This section reports calculated outward shift of the neighbours, maximum shift of a host atom and defect formation energy for 6 point defects in crystals that contain oxygen. All values come from PET-OMat-S calculations carried out in UPET.

| crystal | crystal structure | defect | mean outward shift of neighbours (Å) | max. shift of a host atom (Å) | defect formation energy (eV) |
|---|---|---|---|---|---|
| SiGeO4 | Cmmm | Si-on-Ge antisite, cell of 24 atoms | -0.068 | 0.088 | -2.9 |
| Sr2ZrHfO6 | P4/mbm | Zr-on-Hf antisite, cell of 40 atoms | 0.014 | 0.022 | 0.5 |
| ZnGa2O4 | spinel | Ga-on-Zn antisite, cell of 28 atoms | -0.047 | 0.049 | 0.9 |
| TiPbBi2O6 | R3 | Bi vacancy (site 1 of 2), cell of 29 atoms | 0.267 | 1.220 | 3.6 |
| AlGaO3 | Cm | Al vacancy (6-fold site), cell of 29 atoms | 0.252 | 0.412 | 12.0 |
| ZrHfSi2O8 | I-4m2 | Si vacancy (site 2 of 2), cell of 35 atoms | 0.088 | 0.118 | 14.6 |

Of the crystals listed, the Bi vacancy in TiPbBi2O6 has the largest maximum shift of a host atom, at 1.220 Å, and the Zr-on-Hf antisite in Sr2ZrHfO6 the smallest maximum shift of a host atom, at 0.022 Å. Crystals with a larger maximum shift of a host atom tend, on the whole, to have a larger outward shift of the neighbours as well. An exception is the Si-on-Ge antisite in SiGeO4 compared with the Zr-on-Hf antisite in Sr2ZrHfO6: although the maximum shift of a host atom of the Si-on-Ge antisite in SiGeO4 is larger (0.088 Å against 0.022 Å), its outward shift of the neighbours is smaller (-0.068 Å against 0.014 Å).